For 8 crystals of space group Pmn2_1 that contain sulfur, the volume per atom and formation energy were calculated with rev-vdW-DF2 using VASP, and the results are gathered in the following table. The mean atomic mass requires no calculation, since it is fixed by the chemical formula alone.

| crystal | mean atomic mass (u) | volume per atom (Å³) | formation energy (eV/atom) |
|---|---|---|---|
| MoSO6 | 28 | 13.711 | -1.375 |
| Ge2SeS | 64 | 22.180 | -0.314 |
| SnS | 75 | 24.758 | -0.564 |
| Sn2SeS | 87 | 25.931 | -0.532 |
| PbSe4S | 93 | 26.177 | -0.002 |
| W2TeS3 | 99 | 20.091 | -0.710 |
| W2Se3S | 106 | 19.993 | -0.651 |
| Pb2SeS | 131 | 27.948 | -0.608 |

Looking across the table, the formation energy is mostly higher where the volume per atom is larger, even if this does not hold for every pair of crystals. Pb2SeS runs against this tendency: its volume per atom of 27.948 Å³ is larger than that of Ge2SeS (22.180 Å³), yet its formation energy, -0.608 eV/atom, is lower than the -0.314 eV/atom found for Ge2SeS.

The mean formation energy is -0.421 eV/atom among the 5 crystals that contain selenium and -0.883 eV/atom among those that do not. The highest formation energy in the table is found for PbSe4S, namely -0.002 eV/atom, and the lowest for MoSO6, namely -1.375 eV/atom. The series Ge2SeS -0.314 eV/atom, Sn2SeS -0.532 eV/atom, Pb2SeS -0.608 eV/atom replaces one element by its heavier counterparts in the same group, and with each replacement the formation energy decreases.